Calculated volume per atom, effective electron mass and effective hole mass for crystals that contain cadmium

For 8 crystals that contain cadmium, the volume per atom, effective electron mass and effective hole mass were calculated with PBE, using VASP, and are collected in the following table.

```json
[
  {"crystal": "Cd3Se2S (Cmc2_1)", "volume per atom (Å³)": 28.5, "electron mass (mₑ)": 0.074, "hole mass (mₑ)": 0.2},
  {"crystal": "Cd4HgS5 (I-4m2)", "volume per atom (Å³)": 26.3, "electron mass (mₑ)": 0.086, "hole mass (mₑ)": 0.2},
  {"crystal": "Mg4CdTe5 (R3m)", "volume per atom (Å³)": 34.8, "electron mass (mₑ)": 0.150, "hole mass (mₑ)": 0.4},
  {"crystal": "MgCd4S5 (R3m)", "volume per atom (Å³)": 25.5, "electron mass (mₑ)": 0.151, "hole mass (mₑ)": 0.4},
  {"crystal": "Mg4CdSe4S (Imm2)", "volume per atom (Å³)": 26.7, "electron mass (mₑ)": 0.193, "hole mass (mₑ)": 0.5},
  {"crystal": "Zn4CdS5 (R3m)", "volume per atom (Å³)": 21.3, "electron mass (mₑ)": 0.160, "hole mass (mₑ)": 0.5},
  {"crystal": "Cd2Pb3SeS4 (R3m)", "volume per atom (Å³)": 25.0, "electron mass (mₑ)": 0.187, "hole mass (mₑ)": 0.6},
  {"crystal": "LaYCdO4 (I4mm)", "volume per atom (Å³)": 15.5, "electron mass (mₑ)": 0.683, "hole mass (mₑ)": 1.2}
]
```

The volume per atom ranges from 15.5 Å³ for LaYCdO4 to 34.8 Å³ for Mg4CdTe5. The volume per atom and the effective hole mass broadly run in opposite directions: the crystals with a larger volume per atom mostly have a smaller effective hole mass. This does not hold for Mg4CdTe5 and Cd4HgS5. The volume per atom of Mg4CdTe5 is larger (34.8 Å³ against 26.3 Å³), but its effective hole mass is larger, at 0.4 mₑ against 0.2 mₑ. A mean volume per atom of 29.0 Å³ is found for the 3 crystals that contain magnesium, compared with 23.3 Å³ for the rest.

It should be borne in mind that PBE usually gives slightly larger volumes than measured, and therefore slightly low densities. It should be kept in mind that these calculations do not establish whether every crystal listed can be made. Some are known only on paper.